The data set covers 6 crystals of space group P-31m. Their net spin moment per atom, degree of spin polarisation near the Fermi level and density of states near the Fermi level are computed values, from PBE+D3(BJ) calculations run in VASP. Unlike the other columns, the mean atomic mass comes straight from the composition and involves no calculation of the crystal.

| crystal | mean atomic mass (u) | net moment per atom (μB) | degree of spin polarisation (%) | DOS within 0.2 eV of the Fermi level (states/eV per atom) |
|---|---|---|---|---|
| TiVI6 | 107.53 | 0.3 | 55 | 0.55 |
| TiVCl6 | 38.94 | 0.3 | 72 | 0.66 |
| ScVI6 | 107.16 | 0.2 | 100 | 0.77 |
| ScVBr6 | 71.92 | 0.2 | 100 | 0.75 |
| ScVF6 | 26.24 | 0.2 | 100 | 0.83 |
| ScVCl6 | 38.57 | 0.2 | 100 | 0.74 |

Of the crystals listed, TiVI6 has the lowest density of states near the Fermi level (0.55 states/eV per atom) and ScVF6 the highest (0.83 states/eV per atom). There is a broad tendency for a higher density of states near the Fermi level to go with a higher degree of spin polarisation near the Fermi level. The series ScVF6 0.83 states/eV per atom, ScVCl6 0.74 states/eV per atom, ScVBr6 0.75 states/eV per atom, ScVI6 0.77 states/eV per atom replaces one element by the next member of its group each time, yet the density of states near the Fermi level shows no steady trend.